Films with (11-20) faces compared by mean nearest-neighbour distance and surface energy

Take 9 films with (11-20) faces. Their mean nearest-neighbour distance and surface energy, as listed below, were obtained from PET-OMat-S calculations in UPET.

```json
[
  {"crystal": "AlInBiSb(11-20)", "crystal structure": "R3m", "film": "9.2 Å", "mean nearest-neighbour distance (Å)": 2.760, "surface energy (J/m²)": 0.4},
  {"crystal": "AgPd2Sn2(11-20)", "crystal structure": "P3m1", "film": "6.7 Å", "mean nearest-neighbour distance (Å)": 2.725, "surface energy (J/m²)": 0.7},
  {"crystal": "Hg2TeSe(11-20)", "crystal structure": "P3m1", "film": "4.6 Å", "mean nearest-neighbour distance (Å)": 2.660, "surface energy (J/m²)": 0.0},
  {"crystal": "MnZnTe2(11-20)", "crystal structure": "R3m", "film": "4.3 Å", "mean nearest-neighbour distance (Å)": 2.624, "surface energy (J/m²)": 0.2},
  {"crystal": "Ga3Sb2As(11-20)", "crystal structure": "P3m1", "film": "8.6 Å", "mean nearest-neighbour distance (Å)": 2.577, "surface energy (J/m²)": 0.4},
  {"crystal": "NiCu(11-20)", "crystal structure": "R-3m", "film": "6.3 Å", "mean nearest-neighbour distance (Å)": 2.418, "surface energy (J/m²)": 2.1},
  {"crystal": "SrSb2O6(11-20)", "crystal structure": "P-31m", "film": "8.0 Å", "mean nearest-neighbour distance (Å)": 2.021, "surface energy (J/m²)": 1.2},
  {"crystal": "Si2C(11-20)", "crystal structure": "P3m1", "film": "6.4 Å", "mean nearest-neighbour distance (Å)": 1.925, "surface energy (J/m²)": 1.3},
  {"crystal": "SiC(11-20)", "crystal structure": "P-6m2", "film": "7.7 Å", "mean nearest-neighbour distance (Å)": 1.702, "surface energy (J/m²)": 2.1}
]
```

Put the surface energy next to the mean nearest-neighbour distance. Where the surface energy is higher, the mean nearest-neighbour distance is mostly smaller. AlInBiSb(11-20) and Hg2TeSe(11-20) break the pattern. The surface energy of AlInBiSb(11-20) is higher: 0.4 J/m² against 0.0 J/m². But its mean nearest-neighbour distance is larger: 2.760 Å against 2.660 Å.